Collected here are 10 crystals of space group P-3m1 together with their elastic constant C44, Debye temperature and maximum zone-centre phonon frequency without LO shift, as calculated in VASP with PBEsol.

```json
[
  {"crystal": "Li2HfN2", "C44 (GPa)": 114.48, "elastic Debye temperature (K)": 629.04, "max. phonon at Γ, no LO shift (cm⁻¹)": 647},
  {"crystal": "SrCa2N2", "C44 (GPa)": 49.62, "elastic Debye temperature (K)": 369.81, "max. phonon at Γ, no LO shift (cm⁻¹)": 395},
  {"crystal": "NiPd", "C44 (GPa)": 45.08, "elastic Debye temperature (K)": 338.27, "max. phonon at Γ, no LO shift (cm⁻¹)": 275},
  {"crystal": "SrCa2P2", "C44 (GPa)": 35.70, "elastic Debye temperature (K)": 322.40, "max. phonon at Γ, no LO shift (cm⁻¹)": 264},
  {"crystal": "SrCa2As2", "C44 (GPa)": 32.36, "elastic Debye temperature (K)": 264.00, "max. phonon at Γ, no LO shift (cm⁻¹)": 216},
  {"crystal": "Ga2PbH2", "C44 (GPa)": 31.19, "elastic Debye temperature (K)": 243.97, "max. phonon at Γ, no LO shift (cm⁻¹)": 1329},
  {"crystal": "MgZn2Te3", "C44 (GPa)": 29.45, "elastic Debye temperature (K)": 228.54, "max. phonon at Γ, no LO shift (cm⁻¹)": 214},
  {"crystal": "Li6NCl3", "C44 (GPa)": 25.27, "elastic Debye temperature (K)": 520.29, "max. phonon at Γ, no LO shift (cm⁻¹)": 669},
  {"crystal": "SrAg2S2", "C44 (GPa)": 22.45, "elastic Debye temperature (K)": 258.90, "max. phonon at Γ, no LO shift (cm⁻¹)": 261},
  {"crystal": "Sr2CaBi2", "C44 (GPa)": 18.83, "elastic Debye temperature (K)": 151.56, "max. phonon at Γ, no LO shift (cm⁻¹)": 134}
]
```

The elastic constant C44 and the Debye temperature largely go together: a higher elastic constant C44 usually comes with a higher Debye temperature. One exception is SrCa2P2, which has a higher elastic constant C44 than Li6NCl3 (35.70 GPa against 25.27 GPa) but a lower Debye temperature (322.40 K against 520.29 K).

The elastic constant C44 ranges from 18.83 GPa for Sr2CaBi2 up to 114.48 GPa for Li2HfN2. Going down the group in the series SrCa2N2 49.62 GPa, SrCa2P2 35.70 GPa, SrCa2As2 32.36 GPa, the elastic constant C44 decreases steadily.